PET-MAD-S 1.6 calculations in UPET give the mean nearest-neighbour distance, Poisson's ratio, Debye temperature and estimated Vickers hardness shown below for 8 crystals of space group Cmc2_1.

| crystal | mean nearest-neighbour distance (Å) | Poisson's ratio | elastic Debye temperature (K) | estimated Vickers hardness (GPa) |
|---|---|---|---|---|
| In3As2P | 2.59 | 0.30 | 252.1 | 4 |
| SiGe3Sn2 | 2.49 | 0.24 | 299.1 | 6 |
| Si2Ge3Sn | 2.44 | 0.24 | 353.7 | 7 |
| GeSn3C2 | 2.27 | 0.26 | 351.2 | 8 |
| Ga3As2N | 2.13 | 0.25 | 392.7 | 8 |
| Ga2BP3 | 2.11 | 0.21 | 547.8 | 11 |
| Si3Ge2C | 2.07 | 0.22 | 562.1 | 11 |
| Si3GeC2 | 1.98 | 0.20 | 765.5 | 17 |

Of all entries, Si3GeC2 has the highest Debye temperature, at 765.5 K, and In3As2P the lowest, at 252.1 K. A higher Debye temperature mostly goes with a smaller mean nearest-neighbour distance. One case against the tendency is Si2Ge3Sn versus GeSn3C2: Debye temperature 353.7 K against 351.2 K, but mean nearest-neighbour distance 2.44 Å against 2.27 Å, so the mean nearest-neighbour distance of Si2Ge3Sn is larger. The 3 crystals that contain carbon have a mean Debye temperature of 559.6 K, the others one of 369.1 K.